Crystals of space group P-42m: density and volume per atom

The table below gives the density and volume per atom of 20 crystals of space group P-42m, as calculated with PET-OMAD-S in UPET. The values of mean atomic mass are taken from the formula of each crystal and were not calculated.

```
crystal      density (g/cm³)  mean atomic mass (u)  volume per atom (Å³)
Ga3InTl4Se8             7.13                 110.8                  25.8
AlGaIn2Sb4              5.34                 101.7                  31.6
Cd4TeSe2S               5.56                  95.9                  28.7
MgSn5As4                5.18                  91.8                  29.4
Al2GaInSb4              4.98                  90.7                  30.2
MgCd5As4                5.86                  88.6                  25.1
AlGaIn6Se8              5.76                  88.6                  25.5
Zn4Te2SeS               5.38                  78.5                  24.2
AlGa2InAs4              5.00                  72.6                  24.1
Zn4TeSe2S               5.25                  72.4                  22.9
MgZn5As4                5.28                  65.1                  20.5
Mg3Sb2As2P2             3.71                  58.7                  26.3
Li6WSiSe8               3.13                  55.3                  29.3
ZrHf2TiO8               8.14                  52.0                  10.6
Si6GeSn                 3.41                  45.0                  21.9
Zr2HfTiO8               6.96                  44.7                  10.7
KNaCu2Mo2N4             4.69                  43.7                  15.5
Sc2Ga5InN8              5.50                  41.6                  12.6
Li3PSe2S2               2.74                  34.2                  20.7
YAl2GaN4                4.50                  33.6                  12.4
```

Of the crystals in the table, AlGaIn2Sb4 has the largest volume per atom, at 31.6 Å³, and ZrHf2TiO8 the smallest, at 10.6 Å³. Crystals with a larger volume per atom tend, on the whole, to have a higher mean atomic mass as well. Compare Li6WSiSe8 and MgCd5As4: the volume per atom is larger for Li6WSiSe8 (29.3 Å³ against 25.1 Å³), whereas the mean atomic mass of Li6WSiSe8 is lower (55.3 u against 88.6 u). This does not follow the tendency. MgZn5As4 and Li3PSe2S2 have nearly the same volume per atom (20.5 Å³ and 20.7 Å³) but clearly different values of mean atomic mass (65.1 u and 34.2 u). The present calculations say nothing about whether each of these crystals can be made, and a number of them remain hypothetical.